Computed values of distance to the site's neighbours and change in volume per atom, point defects in crystals that contain oxygen

This table holds the calculated distance to the site's neighbours and change in volume per atom of 14 point defects in crystals that contain oxygen. The calculations were done in UPET at the PET-MAD-S 1.6 level.

<table>
<tr><th>crystal</th><th>crystal structure</th><th>defect</th><th>mean distance to neighbours (Å)</th><th>change in volume (%)</th></tr>
<tr><td>CaCd3O4</td><td>P4/mmm</td><td>16.7% Sb</td><td>2.3682</td><td>3.2</td></tr>
<tr><td>In2CO</td><td>P-6m2</td><td>N-doped, cell of 32 atoms</td><td>2.3179</td><td>-0.2</td></tr>
<tr><td>Ga2O3</td><td>R-3c</td><td>12.5% Zr</td><td>2.1137</td><td>4.9</td></tr>
<tr><td>InBiO3</td><td>R3c</td><td>Ga-doped, cell of 40 atoms</td><td>2.0480</td><td>-1.7</td></tr>
<tr><td>AlAgO2</td><td>R-3m</td><td>Cu-doped, cell of 28 atoms</td><td>1.9265</td><td>-1.5</td></tr>
<tr><td>ReW3O12</td><td>P4/mmm</td><td>N-doped, cell of 32 atoms</td><td>1.8625</td><td>0.4</td></tr>
<tr><td>ZnCuO2</td><td>P3m1</td><td>11.1% Y</td><td>2.1918</td><td>3.4</td></tr>
<tr><td>Ti4O5</td><td>I4/m</td><td>25% Cd</td><td>2.2550</td><td>11.4</td></tr>
<tr><td>HfNbO4</td><td>P-4m2</td><td>V-doped, cell of 24 atoms</td><td>1.8738</td><td>-1.7</td></tr>
<tr><td>Ba2AlSbO6</td><td>Fm-3m</td><td>Cd-doped, cell of 40 atoms</td><td>2.1436</td><td>4.3</td></tr>
<tr><td>IrO2</td><td>Pa-3</td><td>12.5% F</td><td>2.0913</td><td>2.3</td></tr>
<tr><td>SrSnO3</td><td>Imma</td><td>8.33% Cl</td><td>2.4758</td><td>7.7</td></tr>
<tr><td>InSnBrO3</td><td>Pmmm</td><td>Ga-doped, cell of 24 atoms</td><td>2.0971</td><td>-1.3</td></tr>
<tr><td>Al2GaInO6</td><td>R3</td><td>25% Si</td><td>1.8331</td><td>-1.0</td></tr>
</table>

Crystals with a larger distance to the site's neighbours mostly have a larger change in volume per atom as well. This does not hold for N-doped In2CO and Ga2O3 with 12.5% Zr. The distance to the site's neighbours of N-doped In2CO is larger (2.3179 Å against 2.1137 Å), but its change in volume per atom of -0.2 % is smaller than the 4.9 % of Ga2O3 with 12.5% Zr. Among the entries, 4 crystals contain indium. Their change in volume per atom averages -1.1 %, and that of the other crystals 3.4 %. A similar distance to the site's neighbours does not guarantee a similar change in volume per atom. Ga2O3 with 12.5% Zr and Ga-doped InSnBrO3 have 2.1137 Å and 2.0971 Å, but 4.9 % and -1.3 %.